The table below lists maximum gap near the Fermi level and defect formation energy for 16 point defects in crystals that contain nitrogen, all calculated with PBEsol in GPAW.

\begin{tabular}{lrrrr}
\hline
crystal & crystal structure & defect & max. gap near the Fermi level (eV) & defect formation energy (eV) \\
\hline
MgSiN2 & I-42d & Si vacancy, cell of 31 atoms & 2.27 & 11.767 \\
Si3Ge3N8 & R3 & Si vacancy, cell of 27 atoms & 1.96 & 10.273 \\
Ge5SnN8 & Pm & Ge vacancy (site 1 of 5), cell of 27 atoms & 0.77 & 9.139 \\
BN & wurtzite & O interstitial, cell of 37 atoms & 3.87 & 6.202 \\
ScInN2 & P3m1 & In interstitial, −1\% biaxial strain in the (0001) plane, cell of 37 atoms & 0.59 & 5.265 \\
Mg2SiSnN4 & I-4 & Mg interstitial, cell of 33 atoms & 1.46 & 5.070 \\
YScInN3 & P3m1 & In-on-Sc antisite, cell of 24 atoms & 1.39 & 4.416 \\
BC2N & Pmm2 & C-on-B antisite, cell of 32 atoms & 1.43 & 4.171 \\
Y2Sc3N5 & C2/m & N vacancy (next to 3 Sc and 3 Y), cell of 29 atoms & 0.35 & 3.347 \\
AlIn2N3 & Cmc2\_1 & In-on-Al antisite, cell of 36 atoms & 0.79 & 3.327 \\
YSc3In2N6 & Amm2 & N vacancy (next to 1 In and 5 Sc), cell of 23 atoms & 0.72 & 3.208 \\
SiGeSnN4 & Pm & N interstitial, cell of 29 atoms & 0.98 & 2.568 \\
SiGe5N8 & F-43m & N vacancy (next to 4 Ge), cell of 27 atoms & 0.87 & 2.373 \\
Si5GeN8 & R-3m & Ge-on-Si antisite (4-fold site), cell of 28 atoms & 2.46 & 2.029 \\
Si2GeN4 & Imma & Ge-on-Si antisite (4-fold site), cell of 28 atoms & 2.03 & 2.002 \\
Y3InN4 & Pmmm & Y-on-In antisite, cell of 32 atoms & 0.66 & -4.100 \\
\hline
\end{tabular}

Comparing maximum gap near the Fermi level with defect formation energy across the table, I don't see a clear pattern. The defects are neutral, and their energies are for atoms exchanged with the pure elements.